Computed data for crystals of space group I-42m: density, lattice parameter a and formation energy

We calculated the density, lattice parameter a and formation energy of 15 crystals of space group I-42m with vdW-DF-C09 in SIESTA 5.4.2. The table collects the results. Mean atomic masses are taken from the formulas, not from the calculations.

| crystal | density (g/cm³) | mean atomic mass (u) | a (Å) | formation energy (eV/atom) |
|---|---|---|---|---|
| AgIO4 | 5.4 | 50 | 5.1383 | 0.03 |
| Li2ZnSnS4 | 3.2 | 41 | 5.4354 | -1.02 |
| KScNb2O6 | 5.1 | 37 | 5.4860 | -2.86 |
| ZnAg2SnS4 | 4.8 | 66 | 5.4902 | -0.46 |
| SrLi4Pb3N4 | 6.3 | 66 | 5.4974 | -0.21 |
| Sr3Li4PbN4 | 4.3 | 46 | 5.5124 | -0.65 |
| KYNb2O6 | 5.5 | 41 | 5.5516 | -2.96 |
| Cu3AsSe4 | 5.5 | 73 | 5.6285 | -0.01 |
| KLaNb2O6 | 5.9 | 46 | 5.6563 | -3.05 |
| KNb2BiO6 | 6.8 | 53 | 5.6622 | -2.42 |
| Cu2HgSnSe4 | 6.4 | 95 | 5.8799 | -0.19 |
| Au3AsSe4 | 7.7 | 123 | 5.9733 | 0.25 |
| Ag2HgSnSe4 | 6.4 | 106 | 6.0041 | -0.13 |
| Ag3AsSe4 | 5.6 | 89 | 6.0149 | 0.06 |
| BaNa2SiTe4 | 4.4 | 90 | 8.0350 | -0.89 |

A larger lattice parameter a mostly goes with a higher mean atomic mass. Against this tendency, KLaNb2O6 has a larger lattice parameter a than ZnAg2SnS4 (5.6563 Å and 5.4902 Å) and still a lower mean atomic mass (46 u and 66 u). In the table, the largest lattice parameter a belongs to BaNa2SiTe4 (8.0350 Å) and the smallest lattice parameter a to AgIO4 (5.1383 Å). For KScNb2O6 5.4860 Å, KYNb2O6 5.5516 Å, KLaNb2O6 5.6563 Å, where only one element changes down a group, each step increases the lattice parameter a.